### Table of outward shift of the neighbours and maximum shift of a host atom for point defects in crystals that contain nitrogen

Calculations with PBE, performed in the unnamed code, yield the outward shift of the neighbours and maximum shift of a host atom of the 10 point defects in crystals that contain nitrogen listed below.

```
crystal     crystal structure                                                     defect  mean outward shift of neighbours (Å)  max. shift of a host atom (Å)
Hf3TiC2N2                P4mm  C-on-N antisite (next to 5 Hf and 1 Ti), cell of 32 atoms                                   0.0                           0.05
WMo3N4                  P-3m1         N vacancy (next to 3 Mo and 3 W), cell of 31 atoms                                   0.0                           0.07
Ta5NbN3                    Cm          Nb-on-Ta antisite (site 3 of 3), cell of 27 atoms                                   0.0                           0.01
Si3Ge2SnN8                 Pm                  N vacancy (site 8 of 8), cell of 27 atoms                                   0.0                           0.04
HfN                 rock salt                               Hf vacancy, cell of 31 atoms                                   0.1                           0.05
Zr5C2N3                  R-3m                  N vacancy (site 2 of 2), cell of 39 atoms                                   0.1                           0.06
Hf3Ti2N5                 R-3m                 Hf vacancy (site 1 of 2), cell of 39 atoms                                   0.1                           0.11
Ti5Nb2N7                 C2/m                  N vacancy (site 4 of 4), cell of 41 atoms                                   0.1                           0.10
ZrHfNbN3                 Imm2                               Nb vacancy, cell of 29 atoms                                   0.1                           0.14
ZrNbN2                  P-6m2                               Nb vacancy, cell of 35 atoms                                   0.1                           0.14
```

A larger outward shift of the neighbours goes, as a rule, with a larger maximum shift of a host atom. The tendency does not hold for the Hf vacancy in HfN and the N vacancy in WMo3N4. With an outward shift of the neighbours of 0.1 Å, the Hf vacancy in HfN exceeds the N vacancy in WMo3N4 (0.0 Å), but the maximum shift of a host atom of the Hf vacancy in HfN, 0.05 Å, is smaller than that of the N vacancy in WMo3N4, 0.07 Å.